The table lists the band gap, electron affinity and ionisation energy of 9 films with (11-20) faces, calculated with PBE in CP2K.

```
crystal            crystal structure                   film  band gap (eV)  electron affinity (eV)  ionisation energy (eV)
SiGe2Sn(11-20)                   R3m        4.1 Å, H-capped           1.86                   3.214                     5.1
Ge3Sn(11-20)                    P3m1        8.4 Å, H-capped           0.98                   3.746                     4.7
AlInSbAs(11-20)                  R3m                  4.4 Å           1.53                   3.757                     5.3
AlGa2In2P5(11-20)                R3m                  8.0 Å           1.42                   3.992                     5.4
Ge2SnTeSe2(11-20)               P3m1                  8.3 Å           0.80                   4.023                     4.8
Al2SbAs(11-20)                   R3m                  8.5 Å           0.94                   4.161                     5.1
MgCd2O3(11-20)                  P3m1                  5.2 Å           1.19                   4.228                     5.4
CdHgSeS(11-20)                     –  9 Å, S at the surface           1.13                   4.582                     5.7
AlGaO3(11-20)                    R3c                  4.9 Å           1.89                   4.904                     6.8
```

The highest ionisation energy in the table is found for AlGaO3(11-20) (6.8 eV), the lowest for Ge3Sn(11-20) (4.7 eV). Crystals with a higher ionisation energy tend to have a larger electron affinity as well, though not without exceptions. The tendency does not hold for AlInSbAs(11-20) compared with Ge2SnTeSe2(11-20). With ionisation energy values of 5.3 eV and 4.8 eV, their electron affinities are 3.757 eV and 4.023 eV, so the electron affinity of AlInSbAs(11-20) is smaller. The 3 crystals that contain germanium have a mean ionisation energy of 4.9 eV, the others one of 5.6 eV.